# Films with (010) faces: minimum direct gap, electron affinity and ionisation energy

VASP 6.6.1 was used with r2SCAN+D4 to calculate the minimum direct gap, electron affinity and ionisation energy of the 6 films with (010) faces tabulated below. Structures were taken as relaxed with PBEsol prior to the calculations reported here.

| crystal | crystal structure | film | minimum direct gap (eV) | electron affinity (eV) | ionisation energy (eV) |
|---|---|---|---|---|---|
| Sr2CN2Cl2(010) | C2/m | 4.2 Å | 3.8 | 1.6 | 5.40 |
| CdBiBrO2(010) | P2_1/m | 8.4 Å | 3.3 | 3.2 | 6.55 |
| Al2GaInN4(010) | Cm | 8.1 Å | 1.8 | 3.8 | 5.66 |
| Zn3Hg2SeS4(010) | Imm2 | 7.9 Å | 1.3 | 4.2 | 5.53 |
| Ag2Te(010) | P2_1/c | 8.8 Å | 0.4 | 4.7 | 4.88 |
| BiSb3Te4Se2(010) | Cm | 6.3 Å | 0.3 | 4.6 | 4.83 |

Crystals with a larger electron affinity generally have a smaller minimum direct gap, although the pattern is not without exceptions. One counter-example is Ag2Te(010), whose electron affinity of 4.7 eV is larger than the 4.6 eV of BiSb3Te4Se2(010). Even so, its minimum direct gap is larger, at 0.4 eV compared with 0.3 eV.